# Calculated band gaps of crystals of three elements

This table records the band gaps calculated for 7 crystals of three elements. VASP 6.6.1 was used with r2SCAN throughout. Structural relaxation had been done beforehand with r2SCAN+D3(BJ). The mean atomic mass was obtained from the formula of each crystal, not from the calculations.

| crystal | structure | mean atomic mass (u) | band gap (eV) |
|---|---|---|---|
| Re4Te3Se5 | P3m1 | 126.87 | 0.00 |
| TaSnS4 | P3m1 | 71.32 | 0.00 |
| AlPTe4 | I222 | 94.73 | 0.00 |
| Mo4Se5S3 | Cm | 72.90 | 0.99 |
| Ga2NiS4 | P-3m1 | 46.63 | 1.08 |
| GaB3N4 | C2/m | 19.77 | 1.92 |
| GaB3N4 | Imm2 | 19.77 | 1.93 |

Where the mean atomic mass was higher, the band gap was usually smaller. The tendency did not hold for Mo4Se5S3 and TaSnS4. Mo4Se5S3 had a mean atomic mass of 72.90 u and a band gap of 0.99 eV, while TaSnS4 had 71.32 u and 0.00 eV, so the higher mean atomic mass came with the larger band gap. A mean band gap of 1.64 eV was found for the 3 crystals that contain gallium, compared with 0.25 eV for the remaining ones.